## Sheets that contain sulfur and their calculated ionisation energy and minimum direct gap

Calculations with PBE in VASP supply the ionisation energy and minimum direct gap of the 9 sheets that contain sulfur shown below. All structures used here were first relaxed with PBE+D3(BJ).

| crystal | form | ionisation energy (eV) | minimum direct gap (eV) |
|---|---|---|---|
| ZrS2 | 3 layers | 6.350 | 1.63 |
| NbS2Cl2 | single layer | 5.612 | 1.64 |
| MoS2 | 5 layers | 5.223 | 1.72 |
| Ga3Se2S | 2 layers | 5.598 | 1.69 |
| ZrSeS | 4 layers | 5.935 | 0.65 |
| In2SeS | 2 layers | 5.751 | 1.29 |
| WMoS4 | 2 layers | 5.346 | 1.65 |
| Al2Cu2Bi2S3Cl8 | 2 layers | 6.210 | 1.30 |
| Sn3Se2S4 | single layer | 6.137 | 0.97 |

The minimum direct gap ranges from 0.65 eV for ZrSeS to 1.72 eV for MoS2. In general, a larger minimum direct gap is accompanied by a lower ionisation energy, though the relation is not strict. An exception is found in ZrS2 and ZrSeS. The minimum direct gap of ZrS2 is larger (1.63 eV against 0.65 eV), but its ionisation energy, at 6.350 eV, is higher than that of ZrSeS, at 5.935 eV. A mean minimum direct gap of 1.15 eV is found for the 4 crystals that contain selenium, and one of 1.59 eV for all other crystals in the table.